This section reports the formation energy, mean nearest-neighbour distance, maximum zone-centre phonon frequency without LO shift and minimum optical phonon frequency of 8 crystals of space group Cm that contain carbon. The values were calculated with UPET 0.3.1, using PET-OMat-S.

| crystal | formation energy (eV/atom) | mean nearest-neighbour distance (Å) | max. phonon at Γ, no LO shift (cm⁻¹) | min. optical phonon at Γ (cm⁻¹) |
|---|---|---|---|---|
| SnC7 | 0.6851 | 1.5380 | 1423.26 | 22 |
| Si3Pb5C2 | 0.4720 | 2.3621 | 1537.52 | 10 |
| Si4Ge2Sn3C5 | 0.3866 | 2.0528 | 912.63 | −86 |
| Si8Ge5C3 | 0.2943 | 2.1369 | 734.18 | 55 |
| Ge7C | 0.2739 | 2.2514 | 594.02 | 62 |
| Ta2WMo3C6 | −0.1229 | 2.1452 | 678.70 | 39 |
| Ta2VW3C6 | −0.2109 | 2.1987 | 652.37 | 124 |
| TaNb3C2N2 | −0.7117 | 2.1122 | 691.54 | 127 |

A broad positive relation between maximum zone-centre phonon frequency without LO shift and formation energy is observed: a higher maximum zone-centre phonon frequency without LO shift mostly goes with a higher formation energy. Compare TaNb3C2N2 and Ge7C: the maximum zone-centre phonon frequency without LO shift is higher for TaNb3C2N2 (691.54 cm⁻¹ against 594.02 cm⁻¹), whereas the formation energy of TaNb3C2N2 is lower (−0.7117 eV/atom against 0.2739 eV/atom). This does not follow the tendency.

In the table of phonon frequencies, negative values denote imaginary frequencies. Their presence indicates that the structure is not stable in this form.